# The maximum gap near the Fermi level, change in volume per atom and distance to the site's neighbours of point defects in crystals that contain beryllium

Collected here are the maximum gap near the Fermi level, change in volume per atom and distance to the site's neighbours of 8 point defects in crystals that contain beryllium, as obtained from PBE calculations in VASP.

```
crystal	crystal structure	defect	max. gap near the Fermi level (eV)	change in volume (%)	mean distance to neighbours (Å)
Zn5BeO6	P31m	20% B	1.75	-9.19	1.51
LiBeAs	P4/nmm	Ge-doped, cell of 24 atoms	0.73	-0.33	2.35
BeO	wurtzite	4.17% Li, +2.4% biaxial strain in the (0001) plane	6.93	0.25	1.87
BeS	zinc blende	3.7% As	2.36	0.76	2.22
ZnBe3O4	Amm2	N-doped, cell of 32 atoms	2.82	0.98	1.81
Be4Se3S	P-43m	Br-doped, cell of 32 atoms	2.58	1.87	2.49
ZnBeSe2	P3m1	Br-doped, cell of 36 atoms	2.00	1.92	2.63
Be3HgS4	Cm	16.7% Ga	1.10	6.12	2.45
```

Where the change in volume per atom is larger, the distance to the site's neighbours is mostly larger too. For N-doped ZnBe3O4 and Ge-doped LiBeAs the tendency does not hold. With 0.98 %, the change in volume per atom of N-doped ZnBe3O4 is larger than the -0.33 % of Ge-doped LiBeAs, yet its distance to the site's neighbours, 1.81 Å, is smaller than 2.35 Å.